Below you find the electron affinity, minimum direct gap and ionisation energy for 14 films with (110) faces. The numbers are calculated values. We used PBEsol in GPAW 26.7.0. Before these calculations, the structures had been relaxed with r2SCAN.

\begin{tabular}{lrrrrr}
\hline
crystal & crystal structure & film & electron affinity (eV) & minimum direct gap (eV) & ionisation energy (eV) \\
\hline
BiAsSe(110) & Pnma & 7.0 Å & 4.157 & 0.4 & 4.51 \\
InSb(110) & zinc blende & 11.7 Å & 3.873 & 0.6 & 4.45 \\
Pb2SeS(110) & P4/mmm & 9.0 Å & 3.628 & 0.7 & 4.36 \\
MgPb2Te2Se(110) & I4mm & 9.4 Å & 3.911 & 1.0 & 4.61 \\
SrMgSe2(110) & P4/mmm & 11.8 Å & 3.534 & 1.1 & 4.60 \\
Cd2Sn3O8(110) & C2/m & 10.9 Å & 5.676 & 1.1 & 6.74 \\
BeSiAs2(110) & I-42d & 3.8 Å & 4.231 & 1.5 & 5.58 \\
CaC2(110) & I4/mmm & 13.5 Å & 3.600 & 1.6 & 4.98 \\
Na2Se(110) & antifluorite & 19.3 Å & 2.682 & 2.0 & 4.62 \\
SnSiO4(110) & C222\_1 & 5.1 Å & 5.350 & 3.0 & 8.09 \\
NaI(110) & rock salt & 11.3 Å & 2.530 & 3.1 & 5.62 \\
LiSi2N3(110) & Cmc2\_1 & 9.2 Å & 1.697 & 3.8 & 5.33 \\
Li3ICl2(110) & I4/mmm & 13.7 Å & 1.389 & 5.0 & 6.20 \\
LiCl(110) & rock salt & 8.9 Å & 1.248 & 5.1 & 6.33 \\
\hline
\end{tabular}

In most cases a larger minimum direct gap goes with a smaller electron affinity. SnSiO4(110) and Pb2SeS(110) break the pattern. SnSiO4(110) has the larger minimum direct gap, at 3.0 eV against 0.7 eV. Its electron affinity, 5.350 eV, is larger than the 3.628 eV of Pb2SeS(110). Cd2Sn3O8(110) against InSb(110) breaks the tendency too. The minimum direct gap is 1.1 eV for Cd2Sn3O8(110) and 0.6 eV for InSb(110), so Cd2Sn3O8(110) has the larger minimum direct gap. Even so, Cd2Sn3O8(110) has the larger electron affinity, with 5.676 eV against 3.873 eV. The electron affinity spans a range from 1.248 eV for LiCl(110) to 5.676 eV for Cd2Sn3O8(110).